Calculated minimum direct gap, volume per atom and density are given for 8 crystals that contain tin, using LDA as implemented in Quantum ESPRESSO. Mean atomic masses follow directly from the chemical formulae and were not computed.

| crystal | mean atomic mass (u) | minimum direct gap (eV) | volume per atom (Å³) | density (g/cm³) |
|---|---|---|---|---|
| Si2Ge3Sn (Imm2) | 65 | 0.492 | 22.770 | 4.8 |
| RbKSn2O3 (R-3m) | 59 | 0.824 | 20.705 | 4.7 |
| SnO2 (rutile) | 50 | 1.146 | 11.891 | 7.0 |
| SrSnO2 (P4mm) | 60 | 1.228 | 15.882 | 6.2 |
| Ba4CaSn5O15 (P4/mmm) | 57 | 1.778 | 13.457 | 7.0 |
| Li8SnO6 (P6_3cm) | 18 | 2.524 | 9.371 | 3.2 |
| Sr3Ti2SnO9 (P-3m1) | 41 | 2.749 | 11.982 | 5.7 |
| CaSnO3 (cubic perovskite) | 41 | 3.056 | 12.644 | 5.4 |

Where the mean atomic mass is higher, the minimum direct gap is usually smaller. This does not hold for CaSnO3 and Li8SnO6: CaSnO3 has the higher mean atomic mass (41 u against 18 u), but its minimum direct gap is larger (3.056 eV against 2.524 eV). Minimum direct gaps range from 0.492 eV for Si2Ge3Sn to 3.056 eV for CaSnO3.